# Computed density and lattice parameter a for a set of crystals of space group P6_3mc that contain sulfur

For 8 crystals of space group P6_3mc that contain sulfur, the density and lattice parameter a were calculated with r2SCAN+D3(BJ) in VASP and are given in the table.

\begin{tabular}{lrr}
\hline
crystal & density (g/cm³) & a (Å) \\
\hline
HgS & 7.5 & 4.1771 \\
TiS2 & 3.2 & 3.4043 \\
HfS2 & 6.0 & 3.6216 \\
GaInS2 & 4.3 & 3.7120 \\
ZrSeS & 4.6 & 3.7279 \\
GaS & 3.9 & 3.5775 \\
ZrS2 & 3.7 & 3.6721 \\
PbS2 & 6.2 & 3.8212 \\
\hline
\end{tabular}

The tendency is clear but not strict: a larger lattice parameter a usually means a higher density. GaInS2 and HfS2 do not fit. The lattice parameter a is larger for GaInS2 (3.7120 Å against 3.6216 Å), while the density of GaInS2 is lower (4.3 g/cm³ against 6.0 g/cm³). In the series TiS2 3.2 g/cm³, ZrS2 3.7 g/cm³, HfS2 6.0 g/cm³, the density increases at every step down the group.